### A survey of band gap, formation energy and volume per atom in crystals that contain oxygen

Listed below are 13 crystals that contain oxygen together with their band gap, formation energy and volume per atom, as calculated with PW91 in VASP 6.6.1. It should be kept in mind that the mean atomic mass follows from the formula alone and is not a computed result. Newcomers should be aware that PW91 usually gives band gaps that are smaller than measured values.

```
crystal    structure  mean atomic mass (u)  band gap (eV)  formation energy (eV/atom)  volume per atom (Å³)
HfO2        fluorite                 70.16            3.8                       -3.58                 10.87
Zn2SnO4       spinel                 44.78            0.4                       -1.48                 12.01
AlGa2InO6         R3                 37.72            2.4                       -2.10                 10.41
Ba2NbRuO6      Fm-3m                 56.46            0.0                       -2.54                 13.49
Ba2ZrHfO6      Fm-3m                 64.04            3.3                       -3.43                 14.99
MgSc2O4       spinel                 25.46            3.8                       -3.39                 12.20
HfTiO4        P4/nbm                 48.39            2.9                       -3.35                 10.56
ZrTiPb2O6        R3m                 64.95            2.6                       -2.48                 13.83
LaVO4       I4_1/amd                 42.31            2.9                       -3.14                 15.47
Na2NbZnO4      P-6m2                 33.53            0.0                       -1.82                 14.41
Na2TaZnO4      P-6m2                 44.54            0.0                       -1.89                 14.36
Li3AuO         Pm-3m                 46.76            1.1                       -1.26                 12.49
KTiO3           P4mm                 26.99            0.0                       -2.33                 15.48
```

As a rule, crystals with a larger band gap tend to have a lower formation energy, though the tendency is not strict. Compare Li3AuO with Ba2NbRuO6. Although Li3AuO has the larger band gap (1.1 eV versus 0.0 eV), its formation energy of -1.26 eV/atom is higher than that of Ba2NbRuO6, which is -2.54 eV/atom. A further exception involves Zn2SnO4 and KTiO3: Zn2SnO4 has the larger band gap (0.4 eV against 0.0 eV), yet its formation energy is higher than that of KTiO3 (-1.48 eV/atom against -2.33 eV/atom). If we separate out the 3 crystals that contain zinc, their mean band gap comes to 0.1 eV, while the rest average 2.3 eV.